**Maximum shift of a host atom and defect formation energy of lithium interstitials**

The table below gives the maximum shift of a host atom and defect formation energy of 14 lithium interstitials. I calculated all values with PBEsol in VASP.

```
crystal    crystal structure                                                                      defect  max. shift of a host atom (Å)  defect formation energy (eV)
Si2GeN4                   Cc                                           Li interstitial, cell of 29 atoms                            0.2                         3.474
Li3BrO                 Pm-3m                                           Li interstitial, cell of 41 atoms                            0.9                         3.163
AlN              zinc blende                                           Li interstitial, cell of 33 atoms                            0.1                         2.147
ScGaN2                  P3m1                                           Li interstitial, cell of 37 atoms                            0.1                         1.200
AlBP2                    R3m                                           Li interstitial, cell of 29 atoms                            0.1                         0.377
AlCuBrN           I2_12_12_1  Li interstitial, +1.6% biaxial strain in the (001) plane, cell of 33 atoms                            0.2                        -0.194
Mg3Sb2                 P-3m1                                           Li interstitial, cell of 46 atoms                            0.1                        -0.229
Al3P2N                  P3m1                                           Li interstitial, cell of 25 atoms                            0.2                        -0.332
NiAs2                   C2/c                                           Li interstitial, cell of 31 atoms                            0.8                        -0.336
GaInSbP                 Pmm2                                           Li interstitial, cell of 33 atoms                            0.1                        -0.349
TiO2                  P2_1/c                                           Li interstitial, cell of 25 atoms                            0.2                        -0.394
GaInSb2                P-4m2                                           Li interstitial, cell of 33 atoms                            0.1                        -0.558
Li2TaNbO6                 R3                                           Li interstitial, cell of 41 atoms                            0.4                        -0.568
HfTiO4               P-42_1m                                           Li interstitial, cell of 25 atoms                            0.1                        -1.103
```

No clear trend links the maximum shifts of a host atom in the table to the defect formation energies.

Each defect is neutral, and its energy is stated for atoms exchanged with the pure elements.